In the table that follows, 10 films that contain manganese are listed together with their net spin moment per atom and density of states near the Fermi level. These values were not measured but calculated, with PBEsol in VASP.

| crystal | crystal structure | film | net moment per atom (μB) | DOS within 0.2 eV of the Fermi level (states/eV per atom) |
|---|---|---|---|---|
| MnTe(110) | – | 10 Å, Mn at the surface | 2.2 | 0.8 |
| Ti3Mn3Rh3Ge2Sn(110) | – | 13 Å, Sn at the surface | 0.2 | 0.6 |
| MnSb(11-20) | – | 8 Å, Mn at the surface | 1.6 | 0.7 |
| Mg2MnB6(001) | C2/m | 6.1 Å | 0.2 | 0.4 |
| Mn2As(100) | P4/nmm | 5.3 Å | 2.0 | 0.9 |
| CsMnP(100) | P4/nmm | 5.7 Å | 0.8 | 0.6 |
| MnBe2Co(110) | Heusler | 7.4 Å | 0.8 | 0.6 |
| Mn3Sb2As(10-10) | – | 10 Å, As at the surface | 1.5 | 0.6 |
| TiMnSb2(11-20) | – | 8 Å, Ti at the surface | 0.9 | 0.8 |
| MnAu2(001) | I4/mmm | 17.4 Å | 1.4 | 0.4 |

- The density of states near the Fermi level and the net spin moment per atom went largely together: a higher density of states near the Fermi level usually came with a larger net spin moment per atom.
- One exception was Ti3Mn3Rh3Ge2Sn(110): its density of states near the Fermi level was higher than that of MnAu2(001) (0.6 states/eV per atom against 0.4 states/eV per atom), yet its net spin moment per atom, 0.2 μB, was smaller than the 1.4 μB of MnAu2(001).
- Similarly, TiMnSb2(11-20) showed a higher density of states near the Fermi level than Mn3Sb2As(10-10) (0.8 states/eV per atom and 0.6 states/eV per atom, respectively) and nevertheless a net spin moment per atom that was smaller (0.9 μB and 1.5 μB).